# A comparison of density of states near the Fermi level and work function in films with (001) faces

The table below lists the density of states near the Fermi level and work function of 6 films with (001) faces, calculated with revPBE in Quantum ESPRESSO. Prior to these calculations, all structures were relaxed with PBEsol.

| crystal | crystal structure | film | DOS within 0.2 eV of the Fermi level (states/eV per atom) | work function (eV) |
|---|---|---|---|---|
| Ni(001) | fcc | 6.9 Å | 1.754 | 4.76 |
| TiSi2(001) | Cmcm | 8.9 Å | 0.344 | 4.37 |
| VC(001) | rock salt | 6.2 Å | 0.576 | 3.89 |
| Au5Pd3Pt2(001) | – | 12 Å, Pt at the surface | 0.843 | 5.37 |
| ReMo2(001) | Fmmm | 19.9 Å | 0.997 | 4.60 |
| Y(001) | fcc | 12.4 Å | 1.911 | 2.70 |

Au5Pd3Pt2(001) shows the largest work function in the set, 5.37 eV, while the smallest work function, 2.70 eV, is found for Y(001). No consistent tendency in the work function can be read from the density of states near the Fermi level for this set of crystals.